The table lists density and lattice parameter a for 7 crystals of space group Pnnm that contain arsenic, calculated at the PBEsol level with GPAW.

| crystal | density (g/cm³) | a (Å) |
|---|---|---|
| NiAs2 | 7.21 | 4.7243 |
| PtAs2 | 10.31 | 4.7911 |
| CoAs2 | 7.66 | 5.0713 |
| FeAs2 | 7.70 | 5.2594 |
| OsAs2 | 11.19 | 5.4247 |
| RuAs2 | 8.38 | 5.4325 |
| Ca3In2As4 | 4.78 | 6.5161 |

Here the lattice parameter a does not follow the density in any evident way. Among these crystals, Ca3In2As4 shows the largest lattice parameter a and NiAs2 the smallest, with 6.5161 Å and 4.7243 Å.